This table gives volumes per atom for 14 crystals of three elements. None of these values are measured. They come from SevenNet-l3i5 calculations carried out in SevenNet. Keep in mind that the mean atomic mass is taken from the formula and is not an outcome of the calculations.

```json
[
  {"crystal": "CuBiCl4 (Cmmm)", "volume per atom (Å³)": 27.630, "mean atomic mass (u)": 69.05},
  {"crystal": "Tl3BiF6 (Fm-3m)", "volume per atom (Å³)": 23.457, "mean atomic mass (u)": 93.61},
  {"crystal": "Na3AsS4 (P-42_1c)", "volume per atom (Å³)": 23.108, "mean atomic mass (u)": 34.02},
  {"crystal": "KZn2Ga2 (P4/nmm)", "volume per atom (Å³)": 22.600, "mean atomic mass (u)": 61.86},
  {"crystal": "ZnCd2Pt (P4/mmm)", "volume per atom (Å³)": 18.282, "mean atomic mass (u)": 121.32},
  {"crystal": "Y3GaN4 (P-43m)", "volume per atom (Å³)": 16.766, "mean atomic mass (u)": 49.06},
  {"crystal": "Ta2GeC (P3m1)", "volume per atom (Å³)": 16.694, "mean atomic mass (u)": 111.64},
  {"crystal": "ZrTaSi4 (Amm2)", "volume per atom (Å³)": 15.816, "mean atomic mass (u)": 64.09},
  {"crystal": "Zr4AlN3 (P6_3/mmc)", "volume per atom (Å³)": 14.489, "mean atomic mass (u)": 54.24},
  {"crystal": "CaLi4N2 (I4_1/amd)", "volume per atom (Å³)": 13.019, "mean atomic mass (u)": 13.69},
  {"crystal": "ScAlN2 (Pmn2_1)", "volume per atom (Å³)": 12.155, "mean atomic mass (u)": 24.99},
  {"crystal": "ZrTiO4 (Pmmm)", "volume per atom (Å³)": 12.092, "mean atomic mass (u)": 33.85},
  {"crystal": "Al3InN4 (Pmn2_1)", "volume per atom (Å³)": 11.815, "mean atomic mass (u)": 31.47},
  {"crystal": "Si2GeC5 (Cm)", "volume per atom (Å³)": 9.728, "mean atomic mass (u)": 23.61}
]
```

The volume per atom and the mean atomic mass tend to go together in this table: a larger volume per atom usually comes with a higher mean atomic mass. The trend does not hold for Na3AsS4 and Ta2GeC. The volume per atom is 23.108 Å³ for Na3AsS4 and 16.694 Å³ for Ta2GeC, while the mean atomic mass is 34.02 u and 111.64 u respectively, so the mean atomic mass of Na3AsS4 is lower. The same kind of deviation appears when CuBiCl4 is compared with ZnCd2Pt. The volume per atom is larger for CuBiCl4 than for ZnCd2Pt, at 27.630 Å³ and 18.282 Å³ respectively, whereas the mean atomic mass is lower for CuBiCl4 than for ZnCd2Pt, at 69.05 u against 121.32 u.